# Computed densities of states near the Fermi level of crystals of three elements

This table collects calculated densities of states near the Fermi level for 7 crystals of three elements. The method throughout is MS2, and the program is VASP. All structures were first relaxed with r2SCAN. Only then were the listed properties calculated, with a different method. The mean atomic mass needs no calculation of this kind, since it is fixed by the formula of each crystal.

| crystal | DOS within 0.2 eV of the Fermi level (states/eV per atom) | mean atomic mass (u) |
|---|---|---|
| BiSbTe3 (Immm) | 0.7 | 143 |
| BiSbSe3 (Immm) | 0.4 | 114 |
| Ba3LiN (P6_3/mmc) | 0.7 | 87 |
| BiSbS3 (Immm) | 0.3 | 85 |
| TaSiC2 (P3m1) | 0.5 | 58 |
| ZnGeN2 (Ima2) | 0.1 | 42 |
| CoNi2Si6 (I4/mmm) | 0.1 | 38 |

The density of states near the Fermi level and the mean atomic mass tend to go together here. Where the density of states near the Fermi level is higher, the mean atomic mass is mostly higher as well. One exception is Ba3LiN. Its density of states near the Fermi level is higher than that of BiSbSe3 (0.7 states/eV per atom against 0.4 states/eV per atom), yet its mean atomic mass is lower (87 u against 114 u).